## Data brief on crystals that contain titanium: volume per atom, density and formation energy

I ran PBEsol calculations in Quantum ESPRESSO on 8 crystals that contain titanium, and the table below collects their volume per atom, density and formation energy. The mean atomic mass needs no calculation. It is fixed by the formula.

| crystal | mean atomic mass (u) | volume per atom (Å³) | density (g/cm³) | formation energy (eV/atom) |
|---|---|---|---|---|
| Ba2ZrTiS6 (P-3m1) | 60.6 | 23.3 | 4.3 | -1.79 |
| Ti3VAl2N2 (P3m1) | 34.6 | 12.5 | 4.6 | -1.21 |
| Ti8C5 (R-3m) | 34.1 | 12.1 | 4.7 | -0.83 |
| TiZnN2 (I-42d) | 35.3 | 11.8 | 5.0 | -0.96 |
| ZrTi2NbSi6Ge2 (C2) | 49.5 | 14.9 | 5.5 | -0.61 |
| La3YTi4O12 (Im-3m) | 44.5 | 11.8 | 6.3 | -3.26 |
| Ti2MoN3 (Immm) | 39.0 | 9.5 | 6.8 | -1.44 |
| TiCr3Mo4N8 (P3m1) | 43.7 | 9.1 | 8.0 | -0.78 |

I find the largest volume per atom for Ba2ZrTiS6 (23.3 Å³) and the smallest for TiCr3Mo4N8 (9.1 Å³). Crystals with a larger volume per atom mostly have a lower density, though not in every case. I note an exception in ZrTi2NbSi6Ge2 and Ti8C5. The volume per atom is 14.9 Å³ for ZrTi2NbSi6Ge2 and 12.1 Å³ for Ti8C5, and the density is 5.5 g/cm³ and 4.7 g/cm³, so the density of ZrTi2NbSi6Ge2 is higher. ZrTi2NbSi6Ge2 is the denser crystal despite its larger volume per atom. The reason is its mean atomic mass, 49.5 u compared with 34.1 u for Ti8C5, which more than offsets the extra volume. The crystals that contain nitrogen, 4 in number, average 10.7 Å³ in volume per atom, while the rest average 15.5 Å³.